For 12 crystals of space group F-43m, longitudinal speed of sound and elastic constant C44 were calculated with PET-OMat-S in UPET 0.3.1 and are tabulated below.

| crystal | longitudinal speed of sound (km/s) | C44 (GPa) |
|---|---|---|
| CdAu5 | 2.9 | 23.55 |
| Li2CuPb | 3.3 | 41.89 |
| LaCeCu4 | 3.4 | 14.19 |
| ErYZnCd | 3.5 | 36.44 |
| ErYGaCd | 3.6 | 47.68 |
| Li2CuSn | 4.3 | 53.99 |
| Li2CuGe | 5.0 | 68.70 |
| SrTiCuH6 | 5.1 | 30.10 |
| TaMnAlNi | 5.3 | 104.75 |
| TiCoNiMo | 5.7 | 85.51 |
| AlNiRhRu | 5.8 | 140.70 |
| CaCr4CoO8 | 7.2 | 70.90 |

- Values of longitudinal speed of sound run from 2.9 km/s (CdAu5) up to 7.2 km/s (CaCr4CoO8).
- Broadly, a crystal with a higher elastic constant C44 also has a higher longitudinal speed of sound.
- Compared with SrTiCuH6, ErYGaCd has a higher elastic constant C44 (47.68 GPa, 30.10 GPa) and still a lower longitudinal speed of sound (3.6 km/s, 5.1 km/s).
- For the 3 entries that contain cadmium, the mean longitudinal speed of sound comes to 3.3 km/s, compared with 5.0 km/s for the rest.